For 17 point defects in crystals that contain aluminium, the table gives the distance to the site's neighbours, density of states near the Fermi level and change in volume per atom calculated with HSE06 in the unnamed code.

| crystal | crystal structure | defect | mean distance to neighbours (Å) | DOS within 0.4 eV of the Fermi level (states/eV per atom) | change in volume (%) |
|---|---|---|---|---|---|
| Ti3AlC | Pm-3m | Zr-doped, cell of 40 atoms | 2.1839 | 0.45 | 1.241 |
| AlP | NiAs type | 6.25% Si | 2.5777 | 0.14 | 0.880 |
| Al2Pt | antifluorite | 12.5% Zn | 2.6127 | 0.32 | 0.354 |
| TiAlCu2 | Heusler | 25% V | 2.6404 | 0.28 | 0.187 |
| Al2Cu | I4/mcm | 25% Ti | 2.6784 | 0.33 | 5.875 |
| Al3Ir | P6_3/mmc | 5.56% Pt | 2.6902 | 0.18 | 0.147 |
| Al3Ru4Mo | I4/mmm | Ag-doped, cell of 32 atoms | 2.6909 | 0.15 | 1.026 |
| AlCuPt2 | P4/mmm | Zn-doped, cell of 32 atoms | 2.7163 | 0.18 | 0.141 |
| AlRu | CsCl type | 3.7% As | 2.7625 | 0.55 | 0.630 |
| AlPt2 | Pnma | 6.25% Pd | 2.7934 | 0.28 | -0.093 |
| AlPt3 | Cu3Au type | Sn-doped, cell of 32 atoms | 2.8052 | 0.47 | 1.371 |
| Ti2AlN | P6_3/mmc | 25% Si | 2.8058 | 0.33 | -1.585 |
| TiAl3 | I4/mmm | 8.33% Hg | 2.8435 | 0.33 | 2.097 |
| TaAl3 | I4/mmm | Hg-doped, cell of 36 atoms | 2.8629 | 0.16 | 1.318 |
| TiAl | P4/mmm | Pb-doped, cell of 32 atoms | 2.9255 | 0.55 | 1.442 |
| Nb4Al3 | P6/mmm | Cr-doped, cell of 28 atoms | 3.0484 | 0.53 | -0.260 |
| CaAl2Ni3 | P6/mmm | Ba-doped, cell of 36 atoms | 3.2525 | 0.29 | 1.842 |

Of all entries, Al2Cu with 25% Ti has the largest change in volume per atom, at 5.875 %, and Ti2AlN with 25% Si the smallest, at -1.585 %. There is no clear link between density of states near the Fermi level and change in volume per atom among these crystals.